For 12 crystals that contain silicon I computed the band gap, volume per atom, effective electron mass and formation energy using PBEsol as implemented in VASP. The values are collected below.

```
crystal	structure	band gap (eV)	volume per atom (Å³)	electron mass (mₑ)	formation energy (eV/atom)
Ga2In2SiO8	C2/m	1.7	12.1	0.262	-1.9827
NbAlSi2O8	I-4m2	3.2	9.7	1.408	-2.7919
Ba6SiSnO10	I-42m	1.8	17.5	0.536	-2.6396
ZrHf2SiO8	Cmmm	2.6	11.2	0.937	-3.2990
CaCu2SiTe4	I-42m	0.8	28.8	0.522	-0.3511
CaSiF6	Fm-3m	7.5	15.3	0.620	-3.5345
SiGePb2O8	P3	1.3	20.7	0.516	-1.3660
Si3GeN4O2	P1	4.2	12.4	0.497	-1.4945
Si2GePbO8	C2	2.0	15.2	0.799	-1.9883
HfTi2SiO8	P2/m	1.6	10.2	1.059	-3.1105
SnSiO4	R-3m	2.8	22.4	0.543	-2.0459
Zn2SiSnO6	P2_1/c	2.1	9.6	0.237	-1.8752
```

In this set the effective electron mass is smallest for Zn2SiSnO6 (0.237 mₑ) and largest for NbAlSi2O8 (1.408 mₑ). There is a tendency for the effective electron mass to be smaller in crystals whose formation energy is higher, but it does not hold for every pair. Compare NbAlSi2O8 with CaSiF6: the first has the higher formation energy (-2.7919 eV/atom against -3.5345 eV/atom) and still the larger effective electron mass (1.408 mₑ against 0.620 mₑ). Mean effective electron mass: 0.439 mₑ over the 3 crystals that contain tin, 0.736 mₑ over the rest.